## Table of elastic constant C11, minimum optical phonon frequency, maximum zone-centre phonon frequency without LO shift and volume per atom for crystals of three elements

Below are 13 crystals of three elements, each with its elastic constant C11, minimum optical phonon frequency, maximum zone-centre phonon frequency without LO shift and volume per atom as calculated with MACE-MPA-0 in MACE 0.3.16.

```
crystal            C11 (GPa)  min. optical phonon at Γ (cm⁻¹)  max. phonon at Γ, no LO shift (cm⁻¹)  volume per atom (Å³)
ZrNiO3 (R-3)           265.7                            153.7                                 622.6                 11.82
HfNb3O8 (R-3m)         383.9                             69.0                                 541.1                 10.76
Ni3Pd3Sb2 (I-4m2)      189.6                             55.5                                 198.7                 14.86
Ta6RhIr (Pm-3)         460.0                             82.8                                 193.8                 16.96
Al6CuIr (P-6m2)        127.2                             57.5                                 394.5                 15.45
ZnPb6Se7 (R-3m)         40.0                            −45.1                                 175.0                 28.38
Li2AgSb (Heusler)       43.2                             38.0                                 289.1                 17.59
TaNbCo4 (F-43m)        331.0                             72.1                                 324.4                 12.76
GaAuS2 (R-3m)           94.1                             65.2                                 408.2                 20.78
Ge3Sn7Pb2 (P3m1)        48.7                             15.1                                 208.6                 33.64
TiNbMo2 (Heusler)      317.0                            160.1                                 238.6                 16.56
Ca2NdIn (Heusler)       23.8                             60.9                                 137.3                 31.22
CaMg4Mn (P-6m2)         52.6                             32.3                                 336.6                 24.94
```

The volume per atom ranges from 10.76 Å³ for HfNb3O8 up to 33.64 Å³ for Ge3Sn7Pb2. Crystals with a larger volume per atom mostly have a lower elastic constant C11. ZrNiO3 and Ta6RhIr are one counterexample. The volume per atom of Ta6RhIr (16.96 Å³) is larger than that of ZrNiO3 (11.82 Å³), but the elastic constant C11 of Ta6RhIr (460.0 GPa) is higher than that of ZrNiO3 (265.7 GPa). Mean volume per atom: 13.36 Å³ for the 3 crystals that contain niobium, 21.56 Å³ for all others. Read a minus sign in the frequency column as an imaginary frequency. That tells us the structure, as set up, is not stable.